### Computed band gap, ionisation energy and surface energy in films with (100) faces that contain phosphorus

For 8 films with (100) faces that contain phosphorus I calculated the band gap, ionisation energy and surface energy with PBEsol, using SIESTA, and the following table sets out the results.

| crystal | crystal structure | film | band gap (eV) | ionisation energy (eV) | surface energy (J/m²) |
|---|---|---|---|---|---|
| Al2GaAsP2(100) | Imm2 | 11.7 Å | 1.038 | 5.361 | 0.922 |
| AlIn4SbP4(100) | I-4 | 9.3 Å | 0.918 | 4.455 | 0.791 |
| AlGa2P3(100) | I-4m2 | 3.9 Å | 1.986 | 5.660 | 0.770 |
| AlGa2AsP2(100) | I-4m2 | 3.9 Å | 1.784 | 5.343 | 0.731 |
| InBAsP(100) | Pmn2_1 | 3.7 Å | 1.308 | 5.411 | 0.622 |
| Li3PS4(100) | I-42m | 8.3 Å | 2.052 | 5.467 | 0.593 |
| In2BAsP2(100) | I-4m2 | 3.8 Å | 0.307 | 4.379 | 0.485 |
| AlPS4(100) | I-4 | 5.5 Å | 2.779 | 5.947 | 0.108 |

If I compare two crystals from the table, the one with the higher ionisation energy more often than not has the larger band gap. Not every pair fits. For Al2GaAsP2(100) and AlGa2AsP2(100) the ionisation energy is 5.361 eV and 5.343 eV, the band gap 1.038 eV and 1.784 eV, so Al2GaAsP2(100) has the smaller band gap in spite of its higher ionisation energy.